Defect formation energy and outward shift of the neighbours of point defects in crystals that contain arsenic

12 point defects in crystals that contain arsenic listed. Their defect formation energy and outward shift of the neighbours were calculated with PBE, run in VASP 6.6.1.

| crystal | crystal structure | defect | defect formation energy (eV) | mean outward shift of neighbours (Å) |
|---|---|---|---|---|
| Sr2TlAsI2 | P-6m2 | As-on-Tl antisite, +0.75% biaxial strain in the (0001) plane, cell of 24 atoms | 2.5 | 0.130 |
| Fe2As | P4/nmm | Fe vacancy (12-fold site), cell of 23 atoms | 0.5 | -0.063 |
| Sb3As | R-3m | Sb vacancy, +1.5% biaxial strain in the (0001) plane, cell of 31 atoms | 1.3 | 0.034 |
| In5SbAsP3 | R3m | As-on-P antisite (site 2 of 3), cell of 30 atoms | -0.1 | 0.064 |
| InPt5As | P4/mmm | Pt-on-As antisite, cell of 28 atoms | 2.1 | 0.076 |
| Al4SbAsP2 | Cm | P vacancy (site 2 of 2), cell of 31 atoms | 3.9 | -0.132 |
| AlGa5As5P | Pm | As-on-Ga antisite (site 5 of 5), cell of 24 atoms | 1.9 | 0.106 |
| BiSbAs2O10 | P-1 | Sb-on-As antisite, cell of 28 atoms | 0.5 | 0.173 |
| Ga2In2AsN3 | Pm | As vacancy, cell of 31 atoms | 1.5 | -0.135 |
| Ga4Sb3As | P3m1 | Ga vacancy (site 3 of 4), cell of 31 atoms | 1.9 | -0.300 |
| Ga2AsP | P-4m2 | P vacancy, cell of 31 atoms | 3.1 | -0.123 |
| Al4Sb3As | P-43m | As-on-Sb antisite, cell of 32 atoms | -0.5 | -0.147 |

For defect formation energy, the P vacancy in Al4SbAsP2 is at the top with 3.9 eV and the As-on-Sb antisite in Al4Sb3As at the bottom with -0.5 eV. Outward shift of the neighbours shows no clear dependence on defect formation energy in these rows.